The table lists 12 crystals that contain nitrogen with their band gaps, calculated with PBEsol+D3 in SIESTA. Relaxation of the structures had been done with PBE in advance. Mean atomic masses are taken from the formulas, not from the calculations.

| crystal | structure | mean atomic mass (u) | band gap (eV) |
|---|---|---|---|
| Sn3N4 | P6_3/m | 58.9 | 0.0 |
| InN | wurtzite | 64.4 | 0.0 |
| GaInN2 | R-3m | 53.1 | 0.3 |
| AlGa4In3N8 | R-3m | 47.6 | 0.5 |
| InAlN2 | R3m | 42.5 | 0.8 |
| Si2GeSn3N8 | Pm | 42.6 | 1.0 |
| Mg2GeSnN4 | Pc | 37.0 | 1.7 |
| Al2GaPN2 | P2_1 | 30.4 | 2.6 |
| Al5GaN6 | Cm | 24.1 | 3.6 |
| Al10GaBN12 | P1 | 21.6 | 3.7 |
| Si3N4 | P6_3/m | 20.0 | 3.9 |
| Si3N4 | P31c | 20.0 | 4.4 |

The 4 crystals that contain indium have a mean band gap of 0.4 eV, the others one of 2.6 eV. Crystals with a larger band gap mostly have a lower mean atomic mass. Against the tendency, the mean atomic mass of Si2GeSn3N8 is higher than that of InAlN2 (42.6 u against 42.5 u), although Si2GeSn3N8 has the larger band gap (1.0 eV against 0.8 eV).

Band gaps calculated with PBEsol+D3 are usually smaller than measured ones. These results do not establish that every crystal listed can be made. Some have been described only on paper.